We calculate the effective hole mass, formation energy and minimum direct gap of 12 crystals that contain silicon with PBE in GPAW 26.7.0, and the following table reports the results.

```
crystal,hole mass (mₑ),formation energy (eV/atom),minimum direct gap (eV)
Si14GeSn (Amm2),0.20,0.041,0.6
Si3Ge7 (Cm),0.08,0.016,0.6
HfSi2C3 (P3m1),2.22,-0.102,1.1
TiSiC2 (Cm),0.87,-0.121,1.0
Cu2SiPbSe4 (I-4),0.58,-0.261,1.1
Cu2HgSiS4 (I-4),0.33,-0.384,0.6
SiGeS4 (I-4),1.30,-0.482,2.5
SiSnCO6 (P2),2.51,-1.554,2.7
HfSi2GeO8 (R3m),1.77,-2.481,3.8
TiSi3O8 (Immm),1.53,-2.580,1.8
Zr2SiGeO8 (Cmmm),1.81,-2.615,1.2
YInSi2O7 (C2),2.57,-2.682,3.5
```

A larger minimum direct gap tends to go with a larger effective hole mass in this table. SiGeS4 and HfSi2C3 depart from the trend. With a minimum direct gap of 2.5 eV, SiGeS4 exceeds HfSi2C3 (1.1 eV), yet the effective hole mass of SiGeS4, 1.30 mₑ, is smaller than that of HfSi2C3, 2.22 mₑ. Another exception involves HfSi2GeO8 and SiSnCO6. Although HfSi2GeO8 has the larger minimum direct gap of the two, 3.8 eV compared with 2.7 eV, its effective hole mass (1.77 mₑ) is smaller than that of SiSnCO6 (2.51 mₑ).